### Films with (11-20) faces: computed electron affinity, ionisation energy and minimum direct gap

For 14 films with (11-20) faces, electron affinity, ionisation energy and minimum direct gap were calculated with HSE06@PBE in GPAW. The table sums up what came out. The crystal structures had been relaxed beforehand with PBE.

```
crystal,crystal structure,film,electron affinity (eV),ionisation energy (eV),minimum direct gap (eV)
AlGaInN3(11-20),P3m1,6.6 Å,4.181,6.3,2.15
CdZnS2(11-20),R3m,4.0 Å,3.457,6.9,3.40
LiNbO3(11-20),R3c,7.8 Å,3.420,8.3,4.92
NaS(11-20),P6_3/mmc,4.5 Å,1.718,4.6,2.90
Al2O3(11-20),R-3c,7.2 Å,3.355,8.3,4.93
Li4CdP2(11-20),R-3m,8.7 Å,3.086,4.7,1.63
Al2SbP(11-20),R3m,8.3 Å,3.912,5.4,1.87
AlInP2(11-20),R3m,8.1 Å,3.767,5.9,2.42
GaAlAs2(11-20),R3m,12.2 Å,3.871,5.5,1.77
K4ZnP2(11-20),R-3m,11.3 Å,1.995,3.1,1.17
CsRbI2(11-20),R-3m,8.1 Å,1.619,5.7,4.09
Ga2S3(11-20),R-3c,12.4 Å,5.047,7.2,2.11
PbSbAsO6(11-20),P312,7.8 Å,4.407,8.4,4.05
Cd2SeS(11-20),P3m1,4.3 Å,3.605,6.7,3.06
```

Sorting by minimum direct gap mostly sorts by ionisation energy as well: crystals with a larger minimum direct gap generally show a higher ionisation energy. CsRbI2(11-20) and Ga2S3(11-20) are a case where it does not hold. CsRbI2(11-20) has 4.09 eV for minimum direct gap and Ga2S3(11-20) has 2.11 eV, yet the ionisation energy of CsRbI2(11-20) is lower, at 5.7 eV against 7.2 eV.